For 13 crystals of space group R3 that contain oxygen, the elastic constant C33, transverse speed of sound and mean nearest-neighbour distance were computed with PBEsol in the unnamed plane-wave code, and the results appear in the table.

| crystal | C33 (GPa) | transverse speed of sound (km/s) | mean nearest-neighbour distance (Å) |
|---|---|---|---|
| AlGa3O6 | 369.6 | 4.273 | 1.907 |
| MgZnSi2O6 | 321.6 | 4.738 | 1.817 |
| MgZnGe2O6 | 270.6 | 3.803 | 1.903 |
| MgCdGeSnO6 | 262.1 | 3.687 | 1.971 |
| Li2TaNbO6 | 252.4 | 3.559 | 1.928 |
| Lu2AlGaO6 | 250.1 | 3.175 | 1.993 |
| MgZnGeSnO6 | 224.7 | 3.317 | 1.951 |
| MgZnSn2O6 | 218.9 | 3.207 | 2.035 |
| Li4TaV2BiO12 | 218.6 | 2.997 | 1.867 |
| NaHf2BiO6 | 176.3 | 2.852 | 2.108 |
| NaZr2BiO6 | 162.5 | 3.134 | 2.112 |
| LaScFeBiO6 | 130.8 | 2.851 | 2.071 |
| NaLiNb2O6 | 100.2 | 2.977 | 1.962 |

The transverse speed of sound ranged from 2.851 km/s for LaScFeBiO6 to 4.738 km/s for MgZnSi2O6. Broadly, the crystals with the higher transverse speeds of sound were also those with the higher elastic constants C33. A counterexample came from MgZnSi2O6 and AlGa3O6: with 4.738 km/s the transverse speed of sound of MgZnSi2O6 was higher than the 4.273 km/s of AlGa3O6, but its elastic constant C33 of 321.6 GPa was lower than 369.6 GPa. Along the series MgZnSi2O6 4.738 km/s, MgZnGe2O6 3.803 km/s, MgZnSn2O6 3.207 km/s, in which one element moved down a group of the periodic table, the transverse speed of sound fell at every step. Li4TaV2BiO12 and NaLiNb2O6 had nearly the same transverse speed of sound, 2.997 km/s and 2.977 km/s, but clearly different elastic constants C33: 218.6 GPa and 100.2 GPa.